## Computed transverse speed of sound and band gap for crystals that contain sulfur

We calculated the transverse speed of sound and band gap of 11 crystals that contain sulfur with PBEsol as implemented in the unnamed plane-wave code, and the table that follows reports the values obtained.

| crystal | transverse speed of sound (km/s) | band gap (eV) |
|---|---|---|
| Mg6Se5S (P-62m) | 3.024 | 2.48 |
| K3NaS2O8 (P-3m1) | 2.755 | 5.47 |
| SnS (rock salt) | 2.468 | 0.00 |
| K2SeS2 (Cmc2_1) | 2.145 | 0.97 |
| Mg4CdSe4S (Imm2) | 2.077 | 2.05 |
| Li3NbS4 (P-43m) | 1.876 | 2.79 |
| Cd6SeS5 (Cm) | 1.856 | 0.90 |
| Ga4CdBi4S (R3m) | 1.781 | 0.00 |
| NbInS4 (I-4) | 1.640 | 0.89 |
| InAgSeS (P3m1) | 1.611 | 0.00 |
| AgSbS (Pnma) | 1.526 | 0.00 |

The transverse speed of sound of Mg6Se5S, 3.024 km/s, is the highest in the set, whereas that of AgSbS, 1.526 km/s, is the lowest. On the whole, the transverse speed of sound is higher where the band gap is larger, even if not every pair of crystals follows this pattern. One pair that departs from this trend is Cd6SeS5 and SnS. Although the band gap of Cd6SeS5 is larger (0.90 eV compared with 0.00 eV), its transverse speed of sound of 1.856 km/s is lower than the 2.468 km/s found for SnS.